The table below lists density, formation energy and volume per atom for 10 crystals that contain titanium, all calculated with WC in SIESTA 5.4.2.

```
crystal        structure  density (g/cm³)  formation energy (eV/atom)  volume per atom (Å³)
TiVO4               P2_1             4.09                      -2.836                 11.01
Sr2ZrTiO6          Fm-3m             5.27                      -3.450                 12.94
HfTi3O8             Cmmm             5.74                      -3.390                 10.86
TiCoSi              Pnma             5.87                      -0.875                 12.73
Ti2Ru       antifluorite             6.17                      -0.077                 17.66
HfTiGe2O8          I-4m2             6.23                      -2.556                 11.10
HfTi5C3N3             Cm             6.80                      -1.605                 10.09
Ba2TiPbO6         P4/mmm             7.29                      -2.564                 14.26
Zr2TiPb3O9            Pm             7.94                      -2.570                 13.89
TiNb7N8             P2/m             8.01                      -1.485                 10.50
```

Across these crystals, volumes per atom and formation energies vary without evident connection.